Below are 7 crystals of space group Cm. The band gap, effective electron mass and effective hole mass shown for them are rev-vdW-DF2 results from CP2K 2026.2. The structures were relaxed beforehand. That was done with PBEsol. The mean atomic mass is given by the composition. The calculations do not produce it.

```
crystal       mean atomic mass (u)  band gap (eV)  electron mass (mₑ)  hole mass (mₑ)
AlGa9In2N12                  43.84            1.5               0.150           0.438
Al2GaIn3N6                   46.02            0.9               0.138           0.375
AlGaO3                       28.94            3.1               0.319           3.419
K2Li3TlI3Br3                 76.98            3.3               0.705           0.916
Al2Ga9InN12                  40.18            2.0               0.184           0.442
Sn4P4I3Br                    88.28            0.3               0.455           0.616
AlGa3SbAs2P                  67.34            0.4               0.073           0.105
```

Put the effective electron mass next to the effective hole mass. Where the effective electron mass is larger, the effective hole mass is mostly larger as well. K2Li3TlI3Br3 and AlGaO3 break the pattern. The effective electron mass of K2Li3TlI3Br3 is larger: 0.705 mₑ against 0.319 mₑ. But its effective hole mass is smaller: 0.916 mₑ against 3.419 mₑ. Group the crystals. The 3 that contain indium have a mean effective electron mass of 0.157 mₑ. The remaining ones have a mean of 0.388 mₑ.

A word of caution. Some of these crystals exist only on paper. Calculations of this kind cannot tell whether they can be made.